The effective electron mass, density and minimum optical phonon frequency of 12 crystals that contain gallium, calculated at the LDA level with Quantum ESPRESSO, are listed in the table.

| crystal | structure | electron mass (mₑ) | density (g/cm³) | min. optical phonon at Γ (cm⁻¹) |
|---|---|---|---|---|
| YScGaN3 | Imm2 | 0.335 | 5.916 | -171.6 |
| GaCuO2 | P6_3/mmc | 0.489 | 6.508 | 52.8 |
| Sc5GaN6 | P-62m | 0.428 | 4.210 | 56.9 |
| Ga4AsP3 | Amm2 | 0.332 | 4.596 | 67.1 |
| GaAlP2 | Pmc2_1 | 0.306 | 3.322 | 74.1 |
| GaBSbP | P3m1 | 0.361 | 5.231 | 75.4 |
| YScGaN3 | P3m1 | 0.344 | 6.015 | 97.3 |
| GaInN2 | P3m1 | 0.072 | 6.790 | 107.9 |
| GaIn2N3 | P-3m1 | 0.226 | 8.457 | 108.0 |
| GaN | wurtzite | 0.191 | 6.274 | 139.0 |
| ScAlGa2N4 | Cmmm | 0.214 | 5.939 | 144.6 |
| Al5GaN6 | P31m | 0.306 | 3.843 | 204.7 |

With 204.7 cm⁻¹, the minimum optical phonon frequency of Al5GaN6 is the highest in the set. The lowest minimum optical phonon frequency, -171.6 cm⁻¹, is calculated for YScGaN3 (Imm2). A larger effective electron mass is generally accompanied by a lower minimum optical phonon frequency, although the trend is not strict. An exception is provided by Al5GaN6 and GaInN2: Al5GaN6 has the larger effective electron mass (0.306 mₑ against 0.072 mₑ), yet its minimum optical phonon frequency is higher (204.7 cm⁻¹ against 107.9 cm⁻¹). A further exception was found for Sc5GaN6 and YScGaN3 (Imm2). The larger effective electron mass was obtained for Sc5GaN6 (0.428 mₑ against 0.335 mₑ), yet its minimum optical phonon frequency (56.9 cm⁻¹) is higher than that of YScGaN3 (Imm2) (-171.6 cm⁻¹).

With LDA, volumes are generally underestimated slightly, and densities are correspondingly overestimated. By convention, imaginary phonon frequencies are shown as negative numbers in the table. Any such frequency implies that the structure is not stable in its present form.